**Elastic constant C11, formation energy, elastic constant C33 and elastic constant C13 calculated for crystals of space group P-6m2**

For 8 crystals of space group P-6m2, the elastic constant C11, formation energy, elastic constant C33 and elastic constant C13 were obtained from SevenNet-0 calculations in SevenNet 0.13.0 and are collected in the following table.

```
crystal,C11 (GPa),formation energy (eV/atom),C33 (GPa),C13 (GPa)
Co4SnP,116,-0.0334,320.48,120
Rh6GePb,149,-0.0712,253.59,151
Mn3Al3Ir2,222,-0.4169,228.58,82
Tl2AgAuO4,105,-0.5046,210.75,77
VW2N3,444,-0.5220,755.60,198
Gd2GaAu2P,165,-0.9039,93.11,76
Gd2GaAu2As,156,-0.9197,82.79,68
YTlAgAuO4,124,-1.3870,214.46,76
```

Crystals with a higher elastic constant C13 tend to have a higher formation energy as well. Contrary to this tendency, VW2N3 has a higher elastic constant C13 than Co4SnP (198 GPa against 120 GPa), while its formation energy is lower (−0.5220 eV/atom against −0.0334 eV/atom). The synthesizability of these crystals cannot be inferred from calculations of this kind, and a number of them exist only on paper.